Computed band gap, isotopically pure lattice thermal conductivity at 300 K and maximum zone-centre phonon frequency without LO shift of selected crystals that contain indium

The 12 crystals that contain indium in the following table were each treated with PBEsol in VASP, and the table shows the calculated band gap, isotopically pure lattice thermal conductivity at 300 K and maximum zone-centre phonon frequency without LO shift.

\begin{tabular}{lrrr}
\hline
crystal & band gap (eV) & lattice thermal conductivity at 300 K, single isotopes (W/(m K)) & max. phonon at Γ, no LO shift (cm⁻¹) \\
\hline
NaInSe2 (R-3m) & 1.008 & 1.9 & 201.09 \\
In5Sb3As2 (Imm2) & 0.000 & 9.1 & 210.46 \\
In2CuAsTe2 (I-4m2) & 0.000 & 9.1 & 207.32 \\
GaIn3Sb4 (Pmm2) & 0.000 & 9.4 & 199.90 \\
Al3GaIn2Sb6 (P3m1) & 0.000 & 10.1 & 317.60 \\
Lu2InN3 (P-3m1) & 1.058 & 14.3 & 578.97 \\
Al2InAs3 (I-4m2) & 1.002 & 18.6 & 366.92 \\
GaInBP3 (Imm2) & 0.259 & 23.7 & 625.74 \\
ScAl2InN4 (I-4) & 2.536 & 36.9 & 673.45 \\
Sc2InN3 (I-4m2) & 1.863 & 42.3 & 623.66 \\
Ga3InP4 (I-42m) & 1.329 & 50.3 & 380.95 \\
GaInN2 (R3m) & 0.183 & 74.5 & 647.46 \\
\hline
\end{tabular}

Crystals with a higher isotopically pure lattice thermal conductivity at 300 K tend to have a higher maximum zone-centre phonon frequency without LO shift as well, although the trend is not perfect. The trend does not hold everywhere. Compare Ga3InP4 and GaInBP3, with an isotopically pure lattice thermal conductivity at 300 K of 50.3 W/(m K) and 23.7 W/(m K) respectively. Although Ga3InP4 has the higher isotopically pure lattice thermal conductivity at 300 K, its maximum zone-centre phonon frequency without LO shift of 380.95 cm⁻¹ is lower than the 625.74 cm⁻¹ found for GaInBP3. The 4 crystals that contain nitrogen have a mean isotopically pure lattice thermal conductivity at 300 K of 42.0 W/(m K), compared with 16.5 W/(m K) for the others. GaInN2 has the highest isotopically pure lattice thermal conductivity at 300 K in the table, at 74.5 W/(m K), whereas the lowest isotopically pure lattice thermal conductivity at 300 K belongs to NaInSe2, at 1.9 W/(m K).